### Crystals of space group Im-3m: lattice parameter a and maximum atomic spin moment

In VASP, with PBE+U, the lattice parameter a and maximum atomic spin moment were calculated for 19 crystals of space group Im-3m, and the table reports the results. Mean atomic masses in the table follow directly from the formulas and are not results of the calculations.

| crystal | mean atomic mass (u) | a (Å) | max. spin moment of an atom (μB) |
|---|---|---|---|
| Eu3Ga2Fe6 | 84.6 | 9.156 | 6.83 |
| Eu3Al2Ni6 | 78.4 | 9.117 | 6.74 |
| Eu3Al2Co6 | 78.5 | 9.086 | 6.80 |
| Eu3Ga2Co6 | 86.3 | 9.084 | 6.80 |
| Li2Eu3Ni6 | 74.7 | 9.020 | 6.80 |
| Eu3Ni6Si2 | 78.6 | 8.981 | 6.73 |
| Gd3Al2Co6 | 79.9 | 8.950 | 7.04 |
| Eu4Ga12Ni | 88.4 | 8.860 | 6.69 |
| Eu4Ir7As6 | 141.3 | 8.577 | 6.65 |
| Rb4Mn3ZnF12 | 40.0 | 8.560 | 4.67 |
| Gd4Ga6NiSi6 | 75.0 | 8.536 | 6.91 |
| Rb4ZnNi3F12 | 40.6 | 8.290 | 1.84 |
| KBa4V3O12 | 46.7 | 8.267 | 0.00 |
| K4CoNi3F12 | 31.0 | 8.157 | 2.78 |
| Cr3BiF12 | 37.1 | 8.144 | 2.91 |
| Na4MnCu3F12 | 28.3 | 8.096 | 4.45 |
| Na4ZnNi3F12 | 28.1 | 8.003 | 1.84 |
| Cr3AsF12 | 28.7 | 7.882 | 2.91 |
| Ni3SbF12 | 32.9 | 7.856 | 1.73 |

The maximum atomic spin moment ranges from 0.00 μB for KBa4V3O12 to 7.04 μB for Gd3Al2Co6. Where the maximum atomic spin moment is larger, the lattice parameter a is usually larger too.

An exception is Gd3Al2Co6 against Eu3Al2Ni6: Gd3Al2Co6 has the larger maximum atomic spin moment of the two (7.04 μB against 6.74 μB), yet its lattice parameter a of 8.950 Å is smaller than that of Eu3Al2Ni6 (9.117 Å). A further case runs counter to this pattern. Of the two, Gd4Ga6NiSi6 has the larger maximum atomic spin moment (6.91 μB, against 6.73 μB for Eu3Ni6Si2), and still its lattice parameter a is smaller, with 8.536 Å compared with 8.981 Å. On average, the maximum atomic spin moment is 6.75 μB for the 8 crystals that contain europium and 3.37 μB for the rest.